**Shortest interatomic distance and band gap computed for a set of crystals of three elements**

Below are calculated shortest interatomic distance and band gap for 12 crystals of three elements. The method throughout is PBEsol, and the code is the unnamed code.

```
crystal               shortest distance (Å)  band gap (eV)
Ba3PtC (Pm-3m)                        2.693            0.0
MoRuP (Pnma)                          2.285            0.0
LaMnO3 (R-3c)                         1.959            0.0
BaBrF (PbFCl type)                    2.619            4.6
TiHgO3 (R-3c)                         1.973            1.5
LaMnO3 (C2/c)                         1.957            0.0
AlHO2 (Cmc2_1)                        1.020            5.4
Cr3GeN (P-42_1m)                      1.903            0.0
Nb2GaC (P6_3/mmc)                     2.168            0.0
VCu3S4 (P-43m)                        2.202            1.1
AlBN2 (chalcopyrite)                  1.605            2.7
ScOF (P2_1/c)                         2.061            4.6
```

We see no clear connection between the band gap and the shortest interatomic distance in these crystals. Averaged over the 5 crystals that contain oxygen, the shortest interatomic distance is 1.794 Å, compared with 2.211 Å for the remaining ones. The largest shortest interatomic distance belongs to Ba3PtC, with 2.693 Å, and the smallest shortest interatomic distance to AlHO2, with 1.020 Å.